The electron affinity and band gap of 12 films that contain rubidium were calculated with r2SCAN in VASP and are gathered in the table that follows. The geometries are taken from an earlier relaxation carried out with PBEsol.

```json
[
  {"crystal": "RbFeS2(001)", "crystal structure": "C2/c", "film": "9.5 Å", "electron affinity (eV)": 4.59, "band gap (eV)": 0.2},
  {"crystal": "Rb2LiRhCl6(10-10)", "crystal structure": "P-3m1", "film": "17.9 Å", "electron affinity (eV)": 3.49, "band gap (eV)": 2.1},
  {"crystal": "CsRbPt3S4(110)", "crystal structure": "Fmm2", "film": "5.5 Å", "electron affinity (eV)": 3.01, "band gap (eV)": 0.4},
  {"crystal": "RbTiPBr2(11-20)", "crystal structure": "P-6m2", "film": "4.2 Å", "electron affinity (eV)": 2.89, "band gap (eV)": 0.7},
  {"crystal": "Cs2RbKS6(010)", "crystal structure": "Cm", "film": "15.3 Å", "electron affinity (eV)": 2.89, "band gap (eV)": 1.7},
  {"crystal": "Rb2CdCl4(100)", "crystal structure": "I4/mmm", "film": "13.0 Å", "electron affinity (eV)": 2.67, "band gap (eV)": 3.8},
  {"crystal": "Rb2CaH3Br(001)", "crystal structure": "–", "film": "15 Å, Br at the surface", "electron affinity (eV)": 2.05, "band gap (eV)": 4.1},
  {"crystal": "RbAuS(100)", "crystal structure": "Cmcm", "film": "16.5 Å", "electron affinity (eV)": 2.04, "band gap (eV)": 2.3},
  {"crystal": "Rb4PdPtC4(010)", "crystal structure": "C2/m", "film": "8.0 Å", "electron affinity (eV)": 1.60, "band gap (eV)": 0.9},
  {"crystal": "CsRbCl2(10-10)", "crystal structure": "P-3m1", "film": "16.0 Å", "electron affinity (eV)": 1.31, "band gap (eV)": 5.3},
  {"crystal": "RbKCl2(110)", "crystal structure": "–", "film": "9 Å, Rb at the surface", "electron affinity (eV)": 0.75, "band gap (eV)": 5.2},
  {"crystal": "Rb2CaH4(001)", "crystal structure": "–", "film": "15 Å, H at the surface", "electron affinity (eV)": 0.54, "band gap (eV)": 3.7}
]
```

At 4.59 eV, the electron affinity of RbFeS2(001) is the largest listed, whereas that of Rb2CaH4(001), at 0.54 eV, is the smallest. On the whole, the band gap runs against the electron affinity. Where the electron affinity is larger, the band gap is usually smaller. Compare Rb2CdCl4(100) with Rb4PdPtC4(010). The former has the larger electron affinity, 2.67 eV against 1.60 eV, but its band gap is larger, 3.8 eV against 0.9 eV. The same pattern is broken again by Rb2LiRhCl6(10-10) and RbTiPBr2(11-20). Here Rb2LiRhCl6(10-10) shows the larger electron affinity (3.49 eV, while RbTiPBr2(11-20) has 2.89 eV), and still the band gap of Rb2LiRhCl6(10-10), 2.1 eV, is larger than the 0.7 eV of RbTiPBr2(11-20).